Crystals of space group Cm that contain arsenic: density, mean nearest-neighbour distance and minimum direct gap

This table covers 13 crystals of space group Cm that contain arsenic. It shows density, mean nearest-neighbour distance and minimum direct gap. These were computed with r2SCAN, using VASP 6.6.1.

```
crystal       density (g/cm³)  mean nearest-neighbour distance (Å)  minimum direct gap (eV)
CaVAsO6                  3.38                               1.7647                      2.6
Cs4As3Cl3                3.39                               3.0699                      0.6
Al4As3P                  3.39                               2.4164                      2.2
Al4In2As3P3              3.89                               2.4298                      2.1
AlGa3AsP3                4.02                               2.3702                      1.9
AlBAs2                   4.27                               2.1963                      0.8
Al2GaBAs4                4.40                               2.2796                      0.5
AlGaIn3As3P2             4.85                               2.4731                      0.9
In4AsP3                  4.93                               2.5671                      0.8
Ga6As5P                  5.11                               2.4222                      1.1
AlIn3As4                 5.17                               2.5501                      0.6
Ga3In2As5                5.42                               2.4914                      0.4
GaIn4As5                 5.48                               2.5845                      0.2
```

- Sort the crystals by minimum direct gap. The density then mostly falls along the list. So a larger minimum direct gap tends to go with a lower density.
- Compare Ga6As5P with Cs4As3Cl3. Ga6As5P has the larger minimum direct gap: 1.1 eV against 0.6 eV. Its density is higher, though: 5.11 g/cm³ against 3.39 g/cm³.
- The density ranges from 3.38 g/cm³ for CaVAsO6 to 5.48 g/cm³ for GaIn4As5.
- 6 crystals here contain indium. Their mean density is 4.96 g/cm³. For the others, it is 3.99 g/cm³.